In the table that follows, 9 crystals of space group Ama2 are listed together with their lattice parameter b, formation energy and lattice parameter a, as calculated with HSE06 in VASP.

```
crystal     b (Å)  formation energy (eV/atom)   a (Å)
Mg2AlAgS4   7.873                      -1.190  7.9059
Zn2GaAgS4   7.751                      -0.734  7.6880
ZnCu2GeS4   7.559                      -0.567  7.5735
Zn2AlCuTe4  8.606                      -0.547  8.6097
AlCuTe2     8.563                      -0.471  8.5834
MgAg2SnTe4  9.177                      -0.429  9.2188
MgGa2SiAs4  8.030                      -0.387  8.0030
CdCu2SiTe4  8.665                      -0.285  8.6265
Cu2HgSnTe4  8.828                      -0.263  8.8289
```

- The largest lattice parameter a in the table is found for MgAg2SnTe4 (9.2188 Å), and the smallest lattice parameter a for ZnCu2GeS4 (7.5735 Å).
- The ranking of these crystals by the lattice parameter a is identical with their ranking by the lattice parameter b.
- The mean lattice parameter a is 8.7735 Å among the 5 crystals that contain tellurium and 7.7926 Å among the remaining ones.